A table of formation energy, mean nearest-neighbour distance and density for crystals of space group P4/mmm

Calculated formation energy, mean nearest-neighbour distance and density are given for 7 crystals of space group P4/mmm, using SevenNet-0 as implemented in SevenNet. Mean atomic mass is derived from composition, not from the calculations.

| crystal | formation energy (eV/atom) | mean nearest-neighbour distance (Å) | density (g/cm³) | mean atomic mass (u) |
|---|---|---|---|---|
| TiGe2SnO6 | -1.4598 | 2.0968 | 5.41 | 41 |
| AlRu2Si | -0.7266 | 2.5546 | 8.22 | 64 |
| NiMo | -0.0621 | 2.5784 | 9.67 | 77 |
| MgPb3O4 | -1.3140 | 2.2533 | 8.39 | 89 |
| Fe2NiPt | -0.1041 | 2.5609 | 12.05 | 91 |
| La2AsN | -1.1557 | 2.9011 | 6.22 | 92 |
| Ge2SnTe3 | -0.1633 | 3.0273 | 6.18 | 108 |

Where the mean atomic mass is higher, the mean nearest-neighbour distance is usually larger too. This does not hold for MgPb3O4 and AlRu2Si: MgPb3O4 has the higher mean atomic mass (89 u against 64 u), but its mean nearest-neighbour distance is smaller (2.2533 Å against 2.5546 Å). The largest mean nearest-neighbour distance in the table belongs to Ge2SnTe3 (3.0273 Å), the smallest to TiGe2SnO6 (2.0968 Å).